**Crystals that contain germanium: formation energy and Young's modulus**

This table gives the formation energy and Young's modulus of 21 crystals that contain germanium. The values come from PET-OMAD-S calculations run in UPET 0.3.1.

| crystal | formation energy (eV/atom) | Young's modulus (GPa) |
|---|---|---|
| SiGe9Sn2 (Cm) | 0.04 | 83.85 |
| PdGe (Pnma) | −0.52 | 123.14 |
| ZnGeN2 (R3m) | −0.16 | 200.46 |
| TaW4Si9Ge (I4mm) | −0.41 | 370.35 |
| GeTe (NiAs type) | −0.03 | 68.42 |
| SiGe5Pb4 (Imm2) | 0.26 | 43.20 |
| TaPt6SiGe (P-6) | −0.48 | 130.30 |
| Ge9Pb (Cm) | 0.08 | 78.44 |
| PdPt3Si2Ge2 (Cc) | −0.62 | 158.54 |
| Si5Ge (I-4m2) | 0.00 | 122.51 |
| Pd3Pt5Si4Ge4 (Cm) | −0.62 | 157.38 |
| TiTaGe2 (Pmm2) | −0.37 | 170.29 |
| Si4GeSn (C222_1) | 0.08 | 101.88 |
| SiGe3Sn2N8 (R-3m) | −0.22 | 342.37 |
| Ti3AlGe (Pm-3m) | 0.23 | 90.45 |
| SiGe3C2 (P6_3/mmc) | 0.86 | 145.54 |
| AuRhGe2 (Pmn2_1) | −0.28 | 121.31 |
| Ti3InGe (Pm-3m) | 0.11 | 76.55 |
| Si4Ge5Sn (Cm) | 0.04 | 97.11 |
| Ge11Pb (P3m1) | 0.08 | 79.78 |
| Ge4Sn5PbC2 (C2) | 0.50 | 67.83 |

Among these crystals, the Young's modulus is highest for TaW4Si9Ge (370.35 GPa). It is lowest for SiGe5Pb4 (43.20 GPa). The formation energy mostly falls as the Young's modulus rises. Crystals with a higher Young's modulus usually show a lower formation energy. SiGe3C2 and GeTe go against this tendency. SiGe3C2 has the higher Young's modulus of the two (145.54 GPa against 68.42 GPa). Yet its formation energy is higher (0.86 eV/atom against −0.03 eV/atom). Split the table by whether the crystals contain tantalum. The 3 that do have a mean Young's modulus of 223.65 GPa. The others average 119.93 GPa.